Using MACE-MPA-0 in MACE, I worked out the lattice parameter a, transverse speed of sound and bulk modulus for 9 crystals of space group P3_121, and these calculated values make up the table below.

```
crystal,a (Å),transverse speed of sound (km/s),bulk modulus (GPa)
CaLi2SiO4,5.0268,4.43,81.38
SiO2,5.0181,4.13,34.89
InNO4,4.4858,3.14,102.57
GeO2,5.1088,2.54,41.23
NiPO4,5.1036,2.41,25.94
GaSbO4,5.2590,1.67,24.78
CdTe,4.5649,1.66,42.00
HgO,3.7646,1.18,27.91
GaBiO4,5.2522,0.92,24.08
```

Looking at the bulk modulus, the two ends of the range are InNO4 at 102.57 GPa and GaBiO4 at 24.08 GPa. Crystals whose transverse speed of sound is higher mostly turn out to have a higher bulk modulus as well.

One exception concerns SiO2 and CdTe. The transverse speed of sound is higher for SiO2 (4.13 km/s) than for CdTe (1.66 km/s), while the bulk modulus of SiO2, at 34.89 GPa, is lower than that of CdTe, at 42.00 GPa. Another case that does not fit is GaSbO4 against HgO. Although GaSbO4 has the higher transverse speed of sound, at 1.67 km/s rather than 1.18 km/s, its bulk modulus of 24.78 GPa is lower than the 27.91 GPa calculated for HgO.